The minimum direct gaps of 17 crystals of three elements in this table come from revPBE calculations in FLEUR. All geometries come from an earlier relaxation with LDA. Unlike the other columns, mean atomic mass needs no calculation beyond the formula.

```
crystal	structure	mean atomic mass (u)	minimum direct gap (eV)
AlBN2	P3m1	16.5	5.29
AlB2N3	P6_3mc	15.1	5.06
Mg3ZnO4	P4/mmm	25.3	3.97
ZrGeO4	I-4m2	38.0	3.72
Mg2ZnO3	P-3m1	27.0	3.55
HfTiO4	I4_1/a	48.4	3.48
ScAlN2	P3m1	25.0	3.43
GaAlN2	P3m1	31.2	3.11
Mg2CdO3	P-3m1	34.8	2.49
HfTiO4	P2_1/c	48.4	2.31
ZrTi3O8	Cmmm	30.2	2.21
PbTiO3	P4mm	60.6	1.94
Mg3ZnS4	P4/mmm	33.3	1.88
Al2AsP	Pmn2_1	40.0	1.42
ScInN2	P4/mmm	46.9	1.14
ZnIn2Te4	I-4	115.1	1.10
Al2SbAs	Pmn2_1	62.7	0.93
```

Minimum direct gap ranges from 0.93 eV for Al2SbAs to 5.29 eV for AlBN2. Where the minimum direct gap is larger, the mean atomic mass is usually lower. An exception: HfTiO4 (I4_1/a) has a larger minimum direct gap than Mg3ZnS4 (3.48 eV against 1.88 eV), while its mean atomic mass is higher (48.4 u against 33.3 u).